The table below lists the maximum gap near the Fermi level and maximum atomic spin moment of 7 point defects in crystals that contain potassium, as calculated with LDA in VASP. The geometries entering the workflow had already been relaxed using PBE, not the method of the property calculations.

| crystal | crystal structure | defect | max. gap near the Fermi level (eV) | max. spin moment of an atom (μB) |
|---|---|---|---|---|
| KNbO3 | Amm2 | O vacancy (6-fold site), cell of 29 atoms | 1.7 | 0.00 |
| KLaTi2O6 | Amm2 | Ti vacancy (site 1 of 2), cell of 29 atoms | 1.8 | 0.61 |
| KO | P-62m | Cl-doped, cell of 36 atoms | 2.2 | 0.17 |
| KNaH2S2 | Pm | H vacancy (site 2 of 2), cell of 35 atoms | 2.5 | 0.39 |
| KIO4 | I4_1/a | S-doped, cell of 24 atoms | 2.8 | 0.21 |
| RbKH2 | R-3m | Rb vacancy, cell of 27 atoms | 2.9 | 0.04 |
| KBrO3 | R3m | Br interstitial, cell of 46 atoms | 2.9 | 0.41 |

The maximum gap near the Fermi level gives little indication of the maximum atomic spin moment here, since the two do not follow each other in any clear way.